Here are 10 crystals that contain indium with their minimum direct gap and volume per atom. The values were calculated with PBE, using VASP. Unlike the other columns, the mean atomic mass is simply worked out from the formula and is not a computed result.

```
crystal      structure  mean atomic mass (u)  minimum direct gap (eV)  volume per atom (Å³)
NaInCl4           R-3m                    47                    2.200                 25.04
Sc3AlIn2N6        P3m1                    40                    1.522                 14.39
MgZnIn4O8        F-43m                    48                    1.482                 13.25
ZnIn2Se4           I-4                    87                    0.969                 28.41
Sc2GaIn3N6          Cm                    49                    0.781                 12.09
AlInCu2S4          I-4                    50                    0.702                 20.26
YIn3N4            C2/m                    61                    0.696                 13.49
YInB2N4             Cm                    35                    0.689                 12.84
Al3Ga2In3N8       P3m1                    42                    0.519                 12.89
AlIn3N4           Cmmm                    53                    0.288                 11.96
```

The minimum direct gap is largest for NaInCl4 (2.200 eV) and smallest for AlIn3N4 (0.288 eV). There is a tendency for a larger volume per atom to go with a larger minimum direct gap. It is a tendency, not a strict rule. The tendency does not hold for AlInCu2S4 and MgZnIn4O8. Although AlInCu2S4 has a larger volume per atom (20.26 Å³ against 13.25 Å³), its minimum direct gap (0.702 eV) is smaller than that of MgZnIn4O8 (1.482 eV). MgZnIn4O8 and YIn3N4 have nearly the same volume per atom (13.25 Å³ and 13.49 Å³), but their minimum direct gap differs clearly: 1.482 eV against 0.696 eV.